For 10 films with (110) faces, the electron affinity, band gap and ionisation energy were calculated with PBE0@PBE in GPAW 26.7.0. The results are given below. Geometries come from a prior relaxation with LDA.

```
crystal,crystal structure,film,electron affinity (eV),band gap (eV),ionisation energy (eV)
CaF2(110),fluorite,20.7 Å,0.48,8.38,8.863
CsCl(110),–,"8 Å, Cs at the surface",0.49,6.32,6.808
CsRb2Cl3(110),–,"8 Å, Rb at the surface",0.74,6.27,7.015
Ta2O5(110),Cmmm,11.0 Å,3.10,4.98,8.079
SiS2(110),I-42d,17.1 Å,3.64,4.17,7.814
GaN(110),zinc blende,9.5 Å,3.35,3.64,6.989
SiC(110),zinc blende,"9.2 Å, H-capped",2.47,3.62,6.088
BaS(110),rock salt,13.3 Å,1.37,3.50,4.869
GaSb(110),zinc blende,4.3 Å,3.27,2.19,5.456
InSb(110),–,"11 Å, Sb at the surface",3.39,1.74,5.131
```

- In general, a higher ionisation energy goes with a larger band gap in this table.
- The tendency does not hold for SiS2(110) and CsCl(110). Although SiS2(110) has a higher ionisation energy (7.814 eV against 6.808 eV), its band gap is smaller (4.17 eV against 6.32 eV).
- Across the table, CaF2(110) is at the top end of the band gap range with 8.38 eV, and InSb(110) is at the bottom end with 1.74 eV.